## Table of density and estimated Vickers hardness for crystals of three elements

Using UPET 0.3.1 and PET-OMAD-S, we obtained the density and estimated Vickers hardness of 12 crystals of three elements, listed in the table that follows.

| crystal | structure | density (g/cm³) | estimated Vickers hardness (GPa) |
|---|---|---|---|
| Si10SnC | C222 | 3.027 | 8.2 |
| Si5GeSn2 | Cmm2 | 3.975 | 5.1 |
| Al5Sb3As2 | Imm2 | 4.079 | 4.7 |
| Si5SnN8 | I-4 | 4.207 | 16.4 |
| In2B3P5 | Imm2 | 4.329 | 9.7 |
| GeSn2C | P-4m2 | 6.182 | 4.4 |
| Al5InP6 | Cm | 2.841 | 5.8 |
| Si4Ge5Sn | I-4m2 | 4.381 | 5.6 |
| Al2AsP | F-43m | 3.068 | 5.8 |
| In6PN5 | P31m | 6.479 | 6.8 |
| Al3GaSb4 | I-42m | 4.567 | 4.3 |
| Ga6As5N | P31m | 5.501 | 6.1 |

The estimated Vickers hardness is highest for Si5SnN8 (16.4 GPa) and lowest for Al3GaSb4 (4.3 GPa). Knowing the density of a crystal in this set says little about its estimated Vickers hardness. Averaged over the 3 crystals that contain nitrogen, the estimated Vickers hardness is 9.8 GPa. For the remaining crystals it is 6.0 GPa.